### Crystals that contain oxygen: effective electron mass, formation energy, density and effective hole mass

This section reports calculated values of the effective electron mass, formation energy, density and effective hole mass for 8 crystals that contain oxygen. All calculations were carried out in VASP 6.6.1 at the r2SCAN level.

| crystal | structure | electron mass (mₑ) | formation energy (eV/atom) | density (g/cm³) | hole mass (mₑ) |
|---|---|---|---|---|---|
| Sr3ZrTi2O9 | Cmmm | 0.672 | -3.517 | 5.151 | 1.4 |
| ZrHfSi2O8 | Imm2 | 1.286 | -3.184 | 6.145 | 1.8 |
| BaSr2Nb2O8 | R3m | 0.448 | -3.181 | 4.882 | 2.6 |
| Ba2TaAsO6 | Fm-3m | 0.693 | -2.719 | 7.290 | 0.3 |
| LaTaSn2O6 | R-3 | 0.499 | -2.505 | 7.060 | 0.7 |
| HfTiPb3O7 | I4mm | 0.830 | -2.407 | 9.283 | 0.7 |
| Sr2PbO4 | I4/mmm | 0.414 | -2.221 | 6.494 | 0.9 |
| Cs5Rb6NaO12 | Pmm2 | 0.900 | -1.142 | 4.077 | 4.1 |

The crystals HfTiPb3O7 and Cs5Rb6NaO12 mark the two ends of the range in density, with 9.283 g/cm³ and 4.077 g/cm³, respectively. Crystals with a larger effective hole mass tend to have a lower density, although the relation is not strict. Against this tendency, ZrHfSi2O8 has a larger effective hole mass than Sr3ZrTi2O9 (1.8 mₑ and 1.4 mₑ) but a higher density (6.145 g/cm³ and 5.151 g/cm³).